We look at 18 films with (001) faces that contain germanium in this table. The columns hold the mean nearest-neighbour distance and surface energy. Every value was calculated with UPET using PET-OMAD-S.

| crystal | crystal structure | film | mean nearest-neighbour distance (Å) | surface energy (J/m²) |
|---|---|---|---|---|
| GeTe(001) | rock salt | 4.3 Å | 2.7447 | 0.3 |
| Mg6SiGe2(001) | Immm | 13.5 Å | 2.7225 | 0.8 |
| WGe2(001) | I4/mmm | 8.3 Å | 2.6536 | 1.7 |
| HfGe2(001) | Cmcm | 9.4 Å | 2.6275 | 1.4 |
| Ta3SiGe5(001) | C2 | 13.5 Å | 2.6114 | 1.7 |
| Ta3Si2Ge4(001) | C222 | 20.0 Å | 2.5962 | 1.6 |
| WSiGe(001) | C2/m | 12.2 Å | 2.5905 | 1.6 |
| TiSiGe(001) | C2/c | 8.6 Å | 2.5160 | 1.8 |
| NbIrGe(001) | Pnma | 3.7 Å | 2.5143 | 2.1 |
| MoGe(001) | P2_13 | 4.9 Å | 2.4939 | 1.8 |
| PtGe(001) | Pnma | 9.3 Å | 2.4919 | 1.3 |
| RuGe(001) | P2_13 | 9.8 Å | 2.4584 | 1.9 |
| Pt2SiGe(001) | P2_1/c | 7.3 Å | 2.3922 | 1.5 |
| Ru2SiGe(001) | P2_1 | 9.5 Å | 2.3868 | 2.4 |
| NiGe(001) | Pnma | 11.5 Å | 2.3329 | 1.5 |
| MgGeO3(001) | C2/m | 11.5 Å | 1.7950 | 1.4 |
| TiGe2O6(001) | C2 | 11.6 Å | 1.7424 | 0.7 |
| SiGeN2O(001) | P2_1 | 19.2 Å | 1.7002 | 1.6 |

Start with the extremes. Ru2SiGe(001) has the highest surface energy in the table, at 2.4 J/m². GeTe(001) has the lowest, at 0.3 J/m². Now compare surface energy and mean nearest-neighbour distance. In this table there is no clear relation between them.